**Minimum optical phonon frequency and mean nearest-neighbour distance of crystals of space group Cmmm**

Here we list 8 crystals of space group Cmmm together with their minimum optical phonon frequency and mean nearest-neighbour distance. The values are results of MACE-MPA-0 calculations that we run in MACE 0.3.16.

| crystal | min. optical phonon at Γ (cm⁻¹) | mean nearest-neighbour distance (Å) |
|---|---|---|
| BaCa2Ti3O9 | −154 | 2.106 |
| VWSe4 | 22 | 2.483 |
| Mn3Ni4Pd | 119 | 2.562 |
| ZrHf2NbO8 | 70 | 2.084 |
| Hf2TiN | 78 | 2.167 |
| La2ScTaO7 | −236 | 2.150 |
| Ba4Zr5SnO15 | −156 | 2.291 |
| K3TaNb2O9 | −192 | 2.187 |

We find no clear link between minimum optical phonon frequency and mean nearest-neighbour distance in these data. The mean nearest-neighbour distance ranges from 2.084 Å for ZrHf2NbO8 to 2.562 Å for Mn3Ni4Pd. Imaginary phonon frequencies appear as negative values below. A structure with such a value is not stable in the form we computed.